### Crystals of space group Amm2: density and volume per atom

For 11 crystals of space group Amm2, we calculated the density and volume per atom with PBE in VASP 6.6.1, and the results are collected in the table below. The mean atomic mass is not a calculated quantity but follows directly from the chemical formula.

```
crystal   density (g/cm³)  mean atomic mass (u)  volume per atom (Å³)
AlH5                 1.03                  5.34                  8.57
HfB2                 9.32                 66.70                 11.89
CoSi2                4.96                 38.37                 12.83
BaTiO3               5.72                 46.64                 13.53
Ga4PN3               5.25                 43.99                 13.90
AlB3P4               2.72                 22.91                 13.99
Ta2PbO3             11.08                102.85                 15.41
Ti3Ta5              12.13                131.04                 17.93
Ge3I                 5.03                 86.20                 28.44
NdBi2S3              5.95                109.73                 30.61
Ge2Sb2Se             4.59                 93.55                 33.87
```

A larger volume per atom is, for most entries, accompanied by a higher mean atomic mass. Exceptions do occur. AlB3P4 has a larger volume per atom than HfB2 (13.99 Å³ against 11.89 Å³), yet its mean atomic mass is lower (22.91 u against 66.70 u). At 33.87 Å³, the volume per atom of Ge2Sb2Se is the largest in the table. That of AlH5, 8.57 Å³, is the smallest.

With PBE, calculated volumes tend to be slightly too large, and the densities correspondingly slightly too low.